# Results for point defects in crystals that contain carbon: distance to the site's neighbours and change in volume per atom

We calculated distance to the site's neighbours and change in volume per atom for 8 point defects in crystals that contain carbon. All values come from CHGNet 0.3.0+D3(BJ) calculations carried out in the chgnet package.

```
crystal,crystal structure,defect,mean distance to neighbours (Å),change in volume (%)
CuCSN,R3m,"B-doped, cell of 52 atoms",1.27,-1.16
CO2,P4_12_12,12.5% B,1.46,3.02
Si4SnC5,R3m,"Ga-doped, cell of 30 atoms",2.00,0.86
SiSnC2,P-4m2,"B-doped, cell of 32 atoms",2.09,0.86
TiSiC2,P3m1,"Sb-doped, cell of 48 atoms",2.09,1.80
Si6SnC7,R3m,4.76% B,2.10,0.72
SiC,P6_3mc,3.12% P,2.13,1.60
CaBe2CS,P3m1,"P-doped, +1.2% biaxial strain in the (0001) plane, cell of 30 atoms",2.19,-0.18
```

Knowing the change in volume per atom of a crystal in this set says little about its distance to the site's neighbours. The change in volume per atom ranges from −1.16 % for B-doped CuCSN to 3.02 % for CO2 with 12.5% B.